## Comparison of surface energy, minimum direct gap and ionisation energy across films that contain vanadium

The table below lists the surface energy, minimum direct gap and ionisation energy of 6 films that contain vanadium, as calculated with PBEsol in VASP 6.6.1.

| crystal | crystal structure | film | surface energy (J/m²) | minimum direct gap (eV) | ionisation energy (eV) |
|---|---|---|---|---|---|
| VGaS4(110) | Cmcm | 16.9 Å | 0.8 | 0.63 | 4.441 |
| Na3VO4(100) | I-42m | 7.5 Å | 0.8 | 2.15 | 5.514 |
| NbVO5(010) | Cm | 9.2 Å | 0.6 | 1.79 | 6.682 |
| VTlO3(010) | Pbcm | 11.0 Å | 0.2 | 2.70 | 6.870 |
| YVO4(100) | I4_1/amd | 3.6 Å | 0.6 | 3.51 | 7.046 |
| CaV2O6(110) | C2/m | 10.3 Å | 0.5 | 2.57 | 7.390 |

A tendency can be seen in the table: where the ionisation energy is higher, the minimum direct gap is usually larger too. An exception to this is found in NbVO5(010) and Na3VO4(100). The ionisation energy of NbVO5(010) is higher (6.682 eV against 5.514 eV), yet its minimum direct gap is smaller, at 1.79 eV compared with 2.15 eV. At one end of the range lies YVO4(100), whose minimum direct gap of 3.51 eV is the largest in the table. At the other end lies VGaS4(110), with 0.63 eV.